## Substitution energy and maximum gap near the Fermi level across iron-doped crystals

Below are calculated substitution energy and maximum gap near the Fermi level for 15 iron-doped crystals. Method: HSE06, program: unnamed code.

| crystal | crystal structure | defect | substitution energy (eV) | max. gap near the Fermi level (eV) |
|---|---|---|---|---|
| BaSi2 | Pnma | Fe-doped, cell of 48 atoms | 2.3 | 0.65 |
| In2S3 | R-3c | Fe-doped, cell of 40 atoms | 0.6 | 1.60 |
| HfO2 | P4_2/nmc | Fe-doped, cell of 48 atoms | 8.1 | 2.14 |
| B | R-3m | Fe-doped, cell of 48 atoms | 4.1 | 1.14 |
| MgZn6Te2Se5 | R3m | Fe-doped, cell of 42 atoms | 0.5 | 1.09 |
| SiC | zinc blende | Fe-doped, cell of 54 atoms | 4.1 | 1.94 |
| Bi2SeO2 | I4/mmm | Fe-doped, cell of 25 atoms | 0.1 | 1.10 |
| Cu2ZnSnS4 | I-42m | Fe-doped, cell of 32 atoms | 0.1 | 1.28 |
| Ni2SiO4 | spinel | Fe-doped, cell of 28 atoms | -0.1 | 3.03 |
| Ge3N4 | P6_3/m | Fe-doped, cell of 42 atoms | 2.2 | 1.67 |
| Ta2O5 | Cmmm | Fe-doped, cell of 28 atoms | 9.4 | 1.32 |
| SrSnO3 | Imma | Fe-doped, cell of 30 atoms | 1.9 | 1.27 |
| Ge | P6_3/mmc | Fe-doped, cell of 48 atoms | 3.2 | 0.82 |
| Al2Ru | Fddd | Fe-doped, cell of 48 atoms | 3.0 | 0.63 |
| BaLa2PdO5 | P4/mbm | Fe-doped, cell of 36 atoms | -1.3 | 3.27 |

Substitution energy and maximum gap near the Fermi level don't follow each other in any obvious way here. Fe-doped BaLa2PdO5 has the largest maximum gap near the Fermi level in the table at 3.27 eV, and Fe-doped Al2Ru the smallest at 0.63 eV.

These are neutral defects, and the energies assume atoms are taken from or returned to the pure elements.